Computed densities of states near the Fermi level for a set of crystals that contain silicon

The table lists the densities of states near the Fermi level of 11 crystals that contain silicon, calculated with PBEsol in FLEUR. Structures: relaxed with r2SCAN prior to these calculations. The column of mean atomic mass is obtained directly from the composition.

<table>
<tr><th>crystal</th><th>structure</th><th>DOS within 0.2 eV of the Fermi level (states/eV per atom)</th><th>mean atomic mass (u)</th></tr>
<tr><td>ScPdSi</td><td>P-62m</td><td>0.566</td><td>59.82</td></tr>
<tr><td>Ba3Al2Si2</td><td>Immm</td><td>0.522</td><td>74.59</td></tr>
<tr><td>Ir2RuSi6</td><td>P-3m1</td><td>0.471</td><td>72.67</td></tr>
<tr><td>TiTa2NbSi4</td><td>Pmm2</td><td>0.457</td><td>76.88</td></tr>
<tr><td>Zr2AlSi2</td><td>Immm</td><td>0.447</td><td>53.12</td></tr>
<tr><td>IrSi</td><td>Pnma</td><td>0.389</td><td>110.15</td></tr>
<tr><td>NiSi</td><td>P2_13</td><td>0.332</td><td>43.39</td></tr>
<tr><td>TiSi</td><td>Pnma</td><td>0.312</td><td>37.98</td></tr>
<tr><td>LuAuSi</td><td>P-6m2</td><td>0.263</td><td>133.34</td></tr>
<tr><td>TiNbSi4</td><td>F222</td><td>0.262</td><td>42.19</td></tr>
<tr><td>PdPt2IrSi4</td><td>Pm</td><td>0.237</td><td>100.14</td></tr>
</table>

No trend linking density of states near the Fermi level to mean atomic mass is evident in the data. The density of states near the Fermi level of LuAuSi, 0.263 states/eV per atom, is close to that of TiNbSi4, 0.262 states/eV per atom. Their mean atomic mass differs markedly, 133.34 u against 42.19 u.